## Gallium vacancies in crystals that contain tellurium: maximum shift of a host atom and defect formation energy

What this table holds is the maximum shift of a host atom and defect formation energy of 6 gallium vacancies in crystals that contain tellurium. None of it is measured: every value comes from PET-OMat-S calculations run in UPET.

```
crystal   crystal structure                                                       defect  max. shift of a host atom (Å)  defect formation energy (eV)
Ga2TeSe                   –  Ga vacancy (next to 1 Ga and 3 Se), sheet, cell of 35 atoms                            1.8                         1.851
GaTe                      –                          Ga vacancy, sheet, cell of 35 atoms                            1.7                         1.057
GaGeTe                    –                          Ga vacancy, sheet, cell of 23 atoms                            1.4                         1.859
Ga7Te10                 R32                   Ga vacancy (site 3 of 3), cell of 33 atoms                            1.3                         1.510
Ga2TeS2              I4_1md                                 Ga vacancy, cell of 29 atoms                            1.1                         2.526
ZnGa2Te4                I-4                   Ga vacancy (site 2 of 2), cell of 34 atoms                            0.9                         2.055
```

On the whole, the larger the maximum shift of a host atom, the lower the defect formation energy, as a rule rather than without fail. An exception is the Ga vacancy in Ga2TeSe: its maximum shift of a host atom is larger than that of the Ga vacancy in GaTe (1.8 Å against 1.7 Å), yet its defect formation energy is higher (1.851 eV against 1.057 eV). The Ga vacancy in Ga2TeS2 comes out with the highest defect formation energy in the table, 2.526 eV, while the Ga vacancy in GaTe has the lowest, 1.057 eV.

The defects here are neutral, and their energies are for atoms exchanged with the pure elements.